## Crystals that contain germanium: calculated maximum zone-centre phonon frequency without LO shift and minimum direct gap

The following table contains calculated maximum zone-centre phonon frequency without LO shift and minimum direct gap for 11 crystals that contain germanium. All calculations used PBEsol and were run in VASP.

| crystal | structure | max. phonon at Γ, no LO shift (cm⁻¹) | minimum direct gap (eV) |
|---|---|---|---|
| GeF2 | P4_12_12 | 494.17 | 4.25 |
| PtGeF6 | R-3m | 580.01 | 2.08 |
| Mg2GeSnN4 | Pc | 714.84 | 1.80 |
| HfGeO4 | P4/nbm | 793.31 | 3.98 |
| Ca2ZrGeO6 | Amm2 | 813.88 | 3.19 |
| GeSnO4 | P-4m2 | 767.42 | 0.88 |
| CsRbGe2Br6 | Pm | 219.70 | 3.07 |
| CsGeI2Br | Cm | 159.68 | 0.66 |
| Li2CdGeO4 | C2/m | 584.94 | 2.16 |
| Ti3GeO8 | Cmmm | 795.42 | 1.46 |
| Zr2SiGeO8 | Cmm2 | 824.01 | 2.52 |

We find no consistent trend linking the maximum zone-centre phonon frequency without LO shift to the minimum direct gap among the entries listed. Averaged over the 6 crystals that contain oxygen, the maximum zone-centre phonon frequency without LO shift is 763.16 cm⁻¹. For the other crystals the average is 433.68 cm⁻¹. Zr2SiGeO8 shows the highest maximum zone-centre phonon frequency without LO shift of all entries, 824.01 cm⁻¹. At the other end of the range lies CsGeI2Br, with 159.68 cm⁻¹.